**Densities of states near the Fermi level of crystals that contain ruthenium, calculated values**

Using VASP at the LDA level, I obtained the densities of states near the Fermi level of 11 crystals that contain ruthenium, as listed below. I took the crystal structures from earlier relaxations with r2SCAN. The mean atomic mass is not a result of my calculations. It follows directly from the formula.

\begin{tabular}{lrrr}
\hline
crystal & structure & DOS within 0.2 eV of the Fermi level (states/eV per atom) & mean atomic mass (u) \\
\hline
LuRu3B2 & P6/mmm & 0.6 & 83 \\
Ru2Mo2As3C & P3m1 & 1.0 & 79 \\
V2MnRuO6 & R3 & 0.7 & 35 \\
Ba2NbRuO6 & Fm-3m & 0.4 & 56 \\
Al3Ru2 & I4/mmm & 0.3 & 57 \\
RuWN & P4/nmm & 0.7 & 100 \\
NbRu4Mo & C2/m & 1.2 & 99 \\
TiV2RuO6 & R3 & 0.6 & 35 \\
SrRuO3 & cubic perovskite & 0.9 & 47 \\
TiNbAl2Ru4 & R-3m & 0.5 & 75 \\
SrRuO3 & Cmcm & 0.6 & 47 \\
\hline
\end{tabular}

The mean atomic mass and the density of states near the Fermi level do not appear to be related in any clear way here. In this table NbRu4Mo has the highest density of states near the Fermi level, 1.2 states/eV per atom, and Al3Ru2 the lowest, 0.3 states/eV per atom.